# Data for phosphorus-doped crystals: distance to the site's neighbours and substitution energy

I used VASP with PBE+D3(BJ) to calculate the distance to the site's neighbours and substitution energy of 9 phosphorus-doped crystals. The table collects the results.

| crystal | crystal structure | defect | mean distance to neighbours (Å) | substitution energy (eV) |
|---|---|---|---|---|
| ZrTiS4 | P-3m1 | P-doped, cell of 24 atoms | 2.5808 | 2.47 |
| BiSCl | Pnma | P-doped, cell of 24 atoms | 2.7048 | 2.44 |
| TaWSe2S2 | P-6m2 | P-doped, cell of 24 atoms | 2.4475 | 1.59 |
| GaIn3Se4 | P3m1 | P-doped, cell of 32 atoms | 2.5053 | 1.68 |
| HfPtSe2S2 | Pm | P-doped, cell of 24 atoms | 2.5752 | 1.66 |
| Pt2TeSe2S | P3m1 | P-doped, cell of 24 atoms | 2.4654 | 0.13 |
| HfSe2 | CdI2 type | P-doped, −0.75% biaxial strain in the (0001) plane, cell of 27 atoms | 2.5293 | 1.79 |
| PtSeS | P-3m1 | P-doped, cell of 24 atoms | 2.4206 | 0.30 |
| GaIn3Se3S | P3m1 | P-doped, cell of 32 atoms | 2.5128 | 1.83 |

No crystal here has a distance to the site's neighbours above that of P-doped BiSCl (2.7048 Å) or below that of P-doped PtSeS (2.4206 Å). The distance to the site's neighbours tends to grow with the substitution energy, with some exceptions. The tendency does not hold for P-doped GaIn3Se3S and P-doped HfPtSe2S2. The substitution energy of P-doped GaIn3Se3S is higher (1.83 eV against 1.66 eV), but its distance to the site's neighbours (2.5128 Å) is smaller than that of P-doped HfPtSe2S2 (2.5752 Å).